# Lattice parameter c and density of crystals of space group Cmmm that contain bromine

The table gives calculated values of the lattice parameter c and density for 7 crystals of space group Cmmm that contain bromine. The calculations were done in VASP 6.6.1 with PBE+D3(BJ).

```json
[
  {"crystal": "TiBr2Cl2", "c (Å)": 4.80, "density (g/cm³)": 2.622},
  {"crystal": "LiInBr4", "c (Å)": 4.01, "density (g/cm³)": 4.452},
  {"crystal": "SbBr4", "c (Å)": 3.97, "density (g/cm³)": 4.588},
  {"crystal": "OsI2Br2", "c (Å)": 3.96, "density (g/cm³)": 7.037},
  {"crystal": "LiGaBr4", "c (Å)": 3.83, "density (g/cm³)": 4.369},
  {"crystal": "AlAuBr4", "c (Å)": 3.79, "density (g/cm³)": 5.482},
  {"crystal": "LiAlBr4", "c (Å)": 3.75, "density (g/cm³)": 3.989}
]
```

In this table, there is no clear relation between the lattice parameter c and the density. The series LiAlBr4 3.75 Å, LiGaBr4 3.83 Å, LiInBr4 4.01 Å changes only one element, which moves down a group of the periodic table. The lattice parameter c increases at each step. TiBr2Cl2 has the largest lattice parameter c in the table (4.80 Å), while the smallest lattice parameter c belongs to LiAlBr4 (3.75 Å).